Crystals of three elements: minimum direct gap and effective electron mass

This table covers 12 crystals of three elements. It shows minimum direct gap and effective electron mass. Each value is a PBE result from CP2K.

| crystal | structure | minimum direct gap (eV) | electron mass (mₑ) |
|---|---|---|---|
| Ga5As3P2 | R3m | 0.471 | 0.04 |
| WMoO6 | P4/n | 0.485 | 0.24 |
| Sc4GaN5 | R3m | 2.385 | 0.30 |
| In2ICl | P4/mmm | 1.028 | 0.37 |
| Ti5SiN8 | R-3m | 0.618 | 0.37 |
| Ba2TeO | R-3m | 1.554 | 0.43 |
| BaMgS2 | R-3m | 2.558 | 0.46 |
| RbZnF3 | cubic perovskite | 4.767 | 0.46 |
| Rb2ClF | Pma2 | 4.607 | 0.47 |
| MgCd3F8 | Immm | 3.585 | 0.47 |
| LuTaO4 | R-3m | 3.005 | 0.79 |
| MgCuF3 | P2/m | 1.859 | 0.94 |

As a rule, a larger minimum direct gap goes with a larger effective electron mass. Some crystals may not follow it. One exception is RbZnF3 compared with MgCuF3. The minimum direct gap of RbZnF3 is larger (4.767 eV against 1.859 eV). Its effective electron mass, 0.46 mₑ, is still smaller than the 0.94 mₑ of MgCuF3. Of the crystals listed, 4 contain fluorine. On average their minimum direct gap is 3.705 eV, against 1.513 eV for the rest. At the top of the range is RbZnF3, with the largest minimum direct gap: 4.767 eV. At the bottom is Ga5As3P2, with 0.471 eV.